This table covers 16 crystals that contain aluminium. For each it gives mean nearest-neighbour distance and shear modulus, as calculated with PET-MAD-S 1.6+D3(BJ) using UPET 0.3.1.

| crystal | mean nearest-neighbour distance (Å) | shear modulus (GPa) |
|---|---|---|
| Sc5Al3N8 (Cmm2) | 2.097 | 177.1 |
| Al2SiO5 (C2/c) | 1.775 | 156.1 |
| Sc4AlGaN6 (Pmmm) | 2.132 | 155.9 |
| YAlN2 (P4/mmm) | 2.280 | 144.3 |
| Al10GaBN12 (P1) | 1.816 | 132.9 |
| Al5AsN4 (I-4) | 1.953 | 100.7 |
| Al4GaP5 (Imm2) | 2.357 | 48.6 |
| AlBPN (P-6m2) | 1.819 | 48.2 |
| Al4AsP3 (P-43m) | 2.376 | 45.7 |
| Al2AsP (P-4m2) | 2.392 | 43.6 |
| Al4GaAs5 (Imm2) | 2.445 | 40.3 |
| Al6Sb3As2P (Cm) | 2.476 | 32.5 |
| AlGaSe3 (Cm) | 2.422 | 27.0 |
| Al2CuAgSe4 (I-4) | 2.421 | 21.6 |
| NbAlAs2Br2 (Pm) | 2.502 | 13.2 |
| AlAsSe2S2 (P-4) | 2.256 | 7.3 |

The shear modulus ranges from 7.3 GPa for AlAsSe2S2 to 177.1 GPa for Sc5Al3N8. In general, the larger the mean nearest-neighbour distance, the lower the shear modulus. Compare Al4GaAs5 and AlAsSe2S2. The mean nearest-neighbour distance is larger for Al4GaAs5 (2.445 Å) than for AlAsSe2S2 (2.256 Å). The shear modulus is higher for Al4GaAs5 (40.3 GPa) than for AlAsSe2S2 (7.3 GPa). YAlN2 and AlBPN likewise do not follow the tendency. With 2.280 Å, the mean nearest-neighbour distance of YAlN2 is larger than the 1.819 Å of AlBPN. Its shear modulus of 144.3 GPa is nonetheless higher than 48.2 GPa.